Maximum zone-centre phonon frequency without LO shift, mean nearest-neighbour distance and minimum optical phonon frequency of crystals that contain tellurium

Here we look at 8 crystals that contain tellurium. For each one, the maximum zone-centre phonon frequency without LO shift, mean nearest-neighbour distance and minimum optical phonon frequency were computed with PBE, using VASP 6.6.1, and the results are collected in the table.

| crystal | structure | max. phonon at Γ, no LO shift (cm⁻¹) | mean nearest-neighbour distance (Å) | min. optical phonon at Γ (cm⁻¹) |
|---|---|---|---|---|
| HgTe | P6_422 | 134.19 | 2.9134 | −26.95 |
| InTe | I4/mcm | 175.83 | 3.0493 | −50.86 |
| Hg4Te3S | P-4m2 | 195.61 | 2.7905 | 11.52 |
| ZnHgTeS | Pmm2 | 223.89 | 2.5394 | 30.02 |
| ZnHgTeS | P3m1 | 270.28 | 2.4983 | 31.37 |
| Zn5TeSeS3 | Imm2 | 300.00 | 2.4199 | 46.49 |
| LiAlTe2 | R-3m | 329.25 | 2.8700 | 60.73 |
| MgGe2TeO6 | Fm-3m | 809.68 | 2.0998 | −241.61 |

There is a tendency here, though not a strict law. A larger mean nearest-neighbour distance generally goes with a lower maximum zone-centre phonon frequency without LO shift. Not every pair follows this rule. LiAlTe2 has a larger mean nearest-neighbour distance than ZnHgTeS (Pmm2) (2.8700 Å against 2.5394 Å), yet its maximum zone-centre phonon frequency without LO shift is higher: 329.25 cm⁻¹ against 223.89 cm⁻¹. The largest mean nearest-neighbour distance belongs to InTe (3.0493 Å), the smallest to MgGe2TeO6 (2.0998 Å).

A negative number among the phonon frequencies is the usual way of writing an imaginary frequency. If you see one, you can conclude that the structure, as given, is not stable.